Calculated maximum zone-centre phonon frequency without LO shift and mean nearest-neighbour distance for crystals of space group Imm2 that contain selenium

This table holds the maximum zone-centre phonon frequency without LO shift and mean nearest-neighbour distance of 8 crystals of space group Imm2 that contain selenium, calculated with PBEsol in VASP.

```
crystal       max. phonon at Γ, no LO shift (cm⁻¹)  mean nearest-neighbour distance (Å)
Cu2SiSeS2                                      532                                 2.20
Al2Se2S                                        477                                 2.29
Ga2Se2S                                        374                                 2.30
In2Se2S                                        331                                 2.49
MgCdHg3Se5                                     283                                 2.63
MgCd2Se3                                       277                                 2.59
ZnHg2Te2Se                                     181                                 2.66
Cd2Hg3Te3Se2                                   170                                 2.73
```

- Sorting by mean nearest-neighbour distance roughly reverses the order by maximum zone-centre phonon frequency without LO shift, since larger mean nearest-neighbour distances tend to come with lower maximum zone-centre phonon frequencies without LO shift.
- MgCdHg3Se5 and MgCd2Se3 go against this. MgCdHg3Se5 has the larger mean nearest-neighbour distance of the two, 2.63 Å compared with 2.59 Å, but its maximum zone-centre phonon frequency without LO shift, 283 cm⁻¹, is higher than the 277 cm⁻¹ of MgCd2Se3.
- The maximum zone-centre phonon frequency without LO shift drops steadily down the group: Al2Se2S 477 cm⁻¹, Ga2Se2S 374 cm⁻¹, In2Se2S 331 cm⁻¹.